Summary of computed maximum zone-centre phonon frequency without LO shift and electronic permittivity for crystals that contain carbon

For 6 crystals that contain carbon, the maximum zone-centre phonon frequency without LO shift and electronic permittivity were calculated with LDA using Quantum ESPRESSO. The results are given in the table below.

| crystal | max. phonon at Γ, no LO shift (cm⁻¹) | electronic relative permittivity |
|---|---|---|
| SiC (P6_3mc) | 925 | 7.05 |
| SiSn3C4 (P-43m) | 707 | 8.93 |
| Al2CS (P3m1) | 745 | 7.22 |
| SiC (zinc blende) | 798 | 6.87 |
| CO2 (Fd-3m) | 1397 | 2.86 |
| MgC2 (rutile) | 1980 | 4.35 |

Crystals with a higher electronic permittivity generally had a lower maximum zone-centre phonon frequency without LO shift, although the trend was not strict. Compared with SiC (zinc blende), SiC (P6_3mc) had a higher electronic permittivity (7.05 against 6.87) but a higher maximum zone-centre phonon frequency without LO shift (925 cm⁻¹ against 798 cm⁻¹), contrary to the trend. For the 3 crystals that contain silicon, the electronic permittivity averaged 7.62. The other crystals averaged 4.81. The electronic permittivity ranged from 2.86 for CO2 to 8.93 for SiSn3C4.